Calculated elastic constant C12, elastic constant C33, elastic constant C44 and Young's modulus for crystals that contain magnesium

For 9 crystals that contain magnesium I computed the elastic constant C12, elastic constant C33, elastic constant C44 and Young's modulus using r2SCAN+D3(BJ) as implemented in VASP 6.6.1. The values are collected below.

| crystal | structure | C12 (GPa) | C33 (GPa) | C44 (GPa) | Young's modulus (GPa) |
|---|---|---|---|---|---|
| Mg3P2 | P-3m1 | 60.5 | 116.4 | 36 | 87.8 |
| MgSiAs2 | I-42d | 48.6 | 78.0 | 48 | 83.8 |
| MgGeAs2 | I-42d | 46.9 | 76.7 | 43 | 76.7 |
| MgSnAs2 | I-42d | 45.0 | 76.1 | 36 | 65.6 |
| Mg3Sb2 | P-3m1 | 41.9 | 91.0 | 18 | 55.9 |
| Mg2AsCl | P3m1 | 40.0 | 99.4 | 6 | 35.0 |
| Mg2SeS | P-4m2 | 32.2 | 70.1 | 29 | 52.0 |
| MgCl2 | CdI2 type | 20.4 | 27.6 | 6 | 37.1 |
| MgBr2 | CdI2 type | 17.7 | 24.2 | 6 | 32.5 |

There is a tendency for the Young's modulus to be higher in crystals whose elastic constant C12 is higher, but it does not hold for every pair. Compare Mg2AsCl with Mg2SeS: the first has the higher elastic constant C12 (40.0 GPa against 32.2 GPa) and still the lower Young's modulus (35.0 GPa against 52.0 GPa).